Crystals that contain tantalum compared by elastic constant C13, elastic constant C33 and maximum zone-centre phonon frequency without LO shift

We calculated the elastic constant C13, elastic constant C33 and maximum zone-centre phonon frequency without LO shift for 9 crystals that contain tantalum with PET-OMAD-S in UPET 0.3.1, and the results are listed below. One column is different from the rest: the mean atomic mass follows from the formula and is not a calculated result.

| crystal | C13 (GPa) | C33 (GPa) | max. phonon at Γ, no LO shift (cm⁻¹) | mean atomic mass (u) |
|---|---|---|---|---|
| TaTe4 (P4/mcc) | 10 | 84 | 182 | 138 |
| CaMg14Ta (P-6m2) | 16 | 82 | 278 | 35 |
| Hf4TiTa5Si6 (P3) | 74 | 321 | 407 | 115 |
| TaNbMoP3 (P-6) | 159 | 399 | 381 | 77 |
| TaNbGe (P3m1) | 160 | 227 | 256 | 115 |
| TaN (WC type) | 161 | 703 | 534 | 97 |
| Ta5C6 (P6_3/mcm) | 173 | 413 | 750 | 89 |
| TaMoN2 (P-3m1) | 213 | 728 | 554 | 76 |
| TaNbC2 (P-3m1) | 213 | 613 | 657 | 74 |

As a general tendency, the elastic constant C13 is higher where the elastic constant C33 is higher. Here is one case that does not fit: the elastic constant C33 is 84 GPa for TaTe4 and 82 GPa for CaMg14Ta, while the elastic constant C13 is 10 GPa for TaTe4 and 16 GPa for CaMg14Ta, so TaTe4 has the lower elastic constant C13 of the two. Of all the crystals in the table, TaMoN2 has the highest elastic constant C33, 728 GPa, and CaMg14Ta has the lowest, 82 GPa.